### Results for crystals that contain magnesium: Poisson's ratio, elastic constant C44, longitudinal speed of sound and Grüneisen parameter

The table below lists the Poisson's ratio, elastic constant C44, longitudinal speed of sound and Grüneisen parameter of 9 crystals that contain magnesium, all of which were calculated with PET-OMAD-S in UPET 0.3.1.

```
crystal                Poisson's ratio  C44 (GPa)  longitudinal speed of sound (km/s)  Grüneisen parameter at 300 K
LiMgRhSn (F-43m)                 0.299       70.9                               4.741                         1.695
MgCu2 (cubic Laves)              0.298       53.5                               5.046                         1.698
MgNiSb (half-Heusler)            0.272       46.7                               4.922                         1.706
Mg2Pb (antifluorite)             0.235       29.4                               3.698                         2.041
Mg3ZnSe4 (P-43m)                 0.357       22.1                               4.329                         0.523
Mg3Bi2 (P-3m1)                   0.316       15.4                               3.196                         1.298
MgS (P6_3mc)                     0.364       15.3                               6.121                         0.373
KMgP (P4/nmm)                    0.227       14.7                               5.188                         1.285
MgCd2Te3 (P3m1)                  0.361       10.0                               3.245                         0.568
```

Of all the entries, MgS shows the highest Poisson's ratio, namely 0.364, and KMgP the lowest, namely 0.227. As the Poisson's ratio becomes higher, the Grüneisen parameter generally becomes smaller, though a few crystals may depart from this pattern. The comparison between MgCu2 and KMgP runs the other way. Although the Poisson's ratio of MgCu2 is higher, at 0.298 against 0.227, its Grüneisen parameter is larger, at 1.698 against 1.285.